Data for crystals that contain phosphorus: effective electron mass and band gap

I used GPAW with PBEsol+D3(BJ) to calculate the effective electron mass and band gap of 10 crystals that contain phosphorus. The table collects the results. The crystal structures come from an earlier relaxation with r2SCAN. The mean atomic mass is listed for reference and follows from the formula alone.

| crystal | structure | electron mass (mₑ) | band gap (eV) | mean atomic mass (u) |
|---|---|---|---|---|
| AlGa2As2P | Cm | 0.09 | 1.3 | 57.9 |
| Al2InAsP2 | Imm2 | 0.32 | 1.1 | 50.9 |
| AlInAsP | Cm | 0.10 | 1.0 | 61.9 |
| AlGa2In3P6 | Cm | 0.10 | 0.9 | 58.1 |
| Al2In6AsP7 | P3m1 | 0.08 | 0.9 | 64.7 |
| Al2InP2N | Imm2 | 0.16 | 0.8 | 40.8 |
| Ge2PN3 | P2_1 | 0.56 | 0.8 | 36.4 |
| Ga6In2SbAsP6 | P1 | 0.07 | 0.6 | 64.4 |
| Ga3InSbP3 | Cm | 0.07 | 0.4 | 67.3 |
| Al4Sb2AsP | Pm | 0.13 | 0.4 | 57.2 |

- The effective electron mass and the mean atomic mass tend to move in opposite directions, with some exceptions.
- The tendency does not hold for AlInAsP and AlGa2As2P. The effective electron mass of AlInAsP is larger (0.10 mₑ against 0.09 mₑ), but its mean atomic mass (61.9 u) is higher than that of AlGa2As2P (57.9 u).
- The 4 crystals that contain gallium have a mean effective electron mass of 0.08 mₑ, the others one of 0.23 mₑ.

As usual for PBEsol+D3(BJ), the calculated band gaps are likely smaller than measured ones.